Density of states near the Fermi level and Fermi velocity for a set of crystals of three elements

Calculations with MS2 in GPAW gave the density of states near the Fermi level and Fermi velocity of 6 crystals of three elements, which are collected in this table. Structural relaxation had been done beforehand with PBE. No calculation was needed for the mean atomic mass, which followed from the formula.

```
crystal	structure	DOS within 0.2 eV of the Fermi level (states/eV per atom)	mean Fermi velocity (×10⁵ m/s)	mean atomic mass (u)
Na2InTl	F-43m	0.29	7.2	91.3
NiCuSe2	P3m1	0.91	3.9	70.0
Ni2PBr	R3m	0.98	2.7	57.1
NiIrRu2	P3m1	0.94	4.1	113.3
K2InTl	F-43m	0.23	5.8	99.3
Li2InTl	F-43m	0.24	7.7	83.3
```

The Fermi velocity ranged from 2.7 ×10⁵ m/s for Ni2PBr to 7.7 ×10⁵ m/s for Li2InTl. Where the density of states near the Fermi level was higher, the Fermi velocity was usually lower. One counterexample was Na2InTl, whose density of states near the Fermi level of 0.29 states/eV per atom was higher than that of K2InTl, at 0.23 states/eV per atom. Its Fermi velocity, 7.2 ×10⁵ m/s, was nevertheless higher than the 5.8 ×10⁵ m/s found for K2InTl. For Li2InTl 7.7 ×10⁵ m/s, Na2InTl 7.2 ×10⁵ m/s, K2InTl 5.8 ×10⁵ m/s, where only one element moved down its group, the Fermi velocity decreased step by step.